Using VASP with r2SCAN, I calculated the formation energy, density and mean nearest-neighbour distance of 7 crystals of space group Aem2, and these are the values. I list the mean atomic mass for reference. It comes from the formula, not from the calculations.

| crystal | mean atomic mass (u) | formation energy (eV/atom) | density (g/cm³) | mean nearest-neighbour distance (Å) |
|---|---|---|---|---|
| Cu2HgGeTe4 | 114 | -0.096 | 6.528 | 2.5894 |
| CdPbAs2 | 117 | -0.052 | 6.468 | 2.6590 |
| CdSnAs2 | 95 | -0.177 | 5.538 | 2.6067 |
| CdGeAs2 | 84 | -0.118 | 5.448 | 2.4691 |
| CdSiAs2 | 73 | -0.155 | 4.974 | 2.4045 |
| GaCuSiSe4 | 68 | -0.504 | 4.847 | 2.3137 |
| MgGa2SiAs4 | 61 | -0.402 | 4.414 | 2.4068 |

As a tendency, I see a higher density in the crystals whose mean atomic mass is higher. This does not hold for CdPbAs2 and Cu2HgGeTe4. With 117 u against 114 u, CdPbAs2 has the higher mean atomic mass, yet its density is lower: 6.468 g/cm³ against 6.528 g/cm³. Averaged over the 3 crystals that contain silicon, the density is 4.745 g/cm³, against 5.995 g/cm³ for the rest.